## Calculated maximum atomic spin moment and gap between filled and empty levels of point defects in crystals that contain carbon

Each of the 10 point defects in crystals that contain carbon below is given with its maximum atomic spin moment and gap between filled and empty levels. These were calculated with PBEsol in VASP 6.6.1.

| crystal | crystal structure | defect | max. spin moment of an atom (μB) | gap between filled and empty levels (eV) |
|---|---|---|---|---|
| NiCO3 | R-3c | Ni vacancy, cell of 39 atoms | 1.535 | 0.000 |
| NiCN2 | Cmcm | C-on-Ni antisite, cell of 32 atoms | 1.189 | 0.080 |
| K2PtC2 | P-3m1 | Co-doped, cell of 30 atoms | 1.051 | 0.000 |
| CsCN | Amm2 | C-on-N antisite, cell of 36 atoms | 0.292 | 0.900 |
| Na2PdC2 | P-3m1 | Pd-on-Na antisite, −2% biaxial strain in the (0001) plane, cell of 30 atoms | 0.285 | 0.000 |
| SiCO4 | P1 | B-doped, cell of 24 atoms | 0.207 | 0.159 |
| Sr2SiCN4 | C2/m | Sb-doped, cell of 32 atoms | 0.178 | 0.212 |
| CaMgC2O6 | R-3 | Ga-doped, cell of 40 atoms | 0.152 | 0.000 |
| Al2CS | R3m | Al vacancy (3-fold site), cell of 27 atoms | 0.145 | 0.000 |
| LiC | Immm | Al-doped, cell of 32 atoms | 0.061 | 0.026 |

Knowing the maximum atomic spin moment of a crystal here says little about its gap between filled and empty levels.